This table collects calculated minimum direct gaps for 8 crystals of three elements, obtained with PBE0 as implemented in VASP. Structural relaxation preceded the calculations and was done with rVV10. Unlike the other columns, the mean atomic mass follows from the formula alone and was not calculated.

| crystal | structure | minimum direct gap (eV) | mean atomic mass (u) |
|---|---|---|---|
| WMoTe4 | P-6m2 | 1.97 | 132 |
| WMoSe4 | P-6m2 | 2.40 | 99 |
| Sc2Ge2Te5 | P-3m1 | 1.79 | 97 |
| Sc2Ge2Se5 | P-3m1 | 1.92 | 70 |
| WMoS4 | P-6m2 | 2.67 | 68 |
| GeSnC2 | P-6m2 | 2.74 | 54 |
| Cr3WO12 | Pm | 3.13 | 33 |
| GeSiC2 | P-6m2 | 3.11 | 31 |

At 3.13 eV, the minimum direct gap of Cr3WO12 is the largest in the table, while Sc2Ge2Te5 has the smallest, 1.79 eV. Across the table, mean atomic mass and minimum direct gap tend to move in opposite directions: where the mean atomic mass is higher, the minimum direct gap is mostly smaller. Compared with Sc2Ge2Te5, WMoTe4 has the higher mean atomic mass (132 u against 97 u), but its minimum direct gap, 1.97 eV, is larger than the 1.79 eV of Sc2Ge2Te5. An exception of the same kind is WMoSe4 compared with Sc2Ge2Se5. Here WMoSe4 has the higher mean atomic mass (99 u against 70 u for Sc2Ge2Se5), and its minimum direct gap is nevertheless larger (2.40 eV against 1.92 eV). Replacing one element by the next heavier member of its group lowers the minimum direct gap each time: WMoS4 2.67 eV, WMoSe4 2.40 eV, WMoTe4 1.97 eV.